# Computed band gaps for crystals of two elements

The table lists the band gaps of 13 crystals of two elements, calculated with G0W0@LDA in ABINIT 10.8.3. The structures used here had been relaxed with PBEsol in a previous step. The column with the mean atomic mass follows from the formula alone.

| crystal | structure | mean atomic mass (u) | band gap (eV) |
|---|---|---|---|
| Si3Ge | P-4m2 | 39.22 | 0.9 |
| SiGe | zinc blende | 50.36 | 1.0 |
| BeSe | NiAs type | 43.99 | 1.0 |
| BAs | wurtzite | 42.87 | 1.8 |
| Mg3P2 | P-3m1 | 26.97 | 2.0 |
| SrI2 | fluorite | 113.81 | 4.7 |
| ZrO2 | P4_2/mnm | 41.07 | 5.3 |
| CsI | CsCl type | 129.91 | 5.8 |
| CsF | P6_3/mmc | 75.95 | 7.7 |
| RbCl | CsCl type | 60.46 | 7.8 |
| SrCl2 | Pnnm | 52.84 | 8.0 |
| MgF2 | fluorite | 20.77 | 10.9 |
| ScF3 | ReO3 type | 25.49 | 11.2 |

ScF3 shows the largest band gap in the table, 11.2 eV, while Si3Ge shows the smallest, 0.9 eV. For these crystals, the mean atomic mass and the band gap appear unrelated. A mean band gap of 9.9 eV is found for the 3 crystals that contain fluorine, against 3.8 eV for the remaining ones.